The table below lists the band gap and electron affinity of 9 films that contain indium, all calculated with PBE in Quantum ESPRESSO.

```
crystal            crystal structure                     film  band gap (eV)  electron affinity (eV)
Al5In2N7(0001)                     –  15 Å, In at the surface          0.353                   2.236
GaInAs2(11-20)                  P3m1                    4.2 Å          1.757                   3.637
ScInN2(010)                     Cmmm                   18.3 Å          0.339                   3.507
AlGaInAs3(11-20)                P3m1                    8.3 Å          1.193                   3.902
GaIn2As2P(100)                 I-4m2                    4.2 Å          1.323                   3.814
Ga5InAs6(010)                     Cm                   12.4 Å          0.768                   4.144
In2PN(110)                         –    8 Å, N at the surface          0.206                   4.632
YScInN3(010)                       –    7 Å, Y at the surface          1.205                   2.689
YSc3Ga2In3N9(010)                  –   7 Å, Ga at the surface          0.394                   4.258
```

Within this table, the electron affinity and the band gap show no clear relation to each other. Averaged over the 5 crystals that contain gallium, the electron affinity is 3.951 eV, while the remaining crystals average 3.266 eV.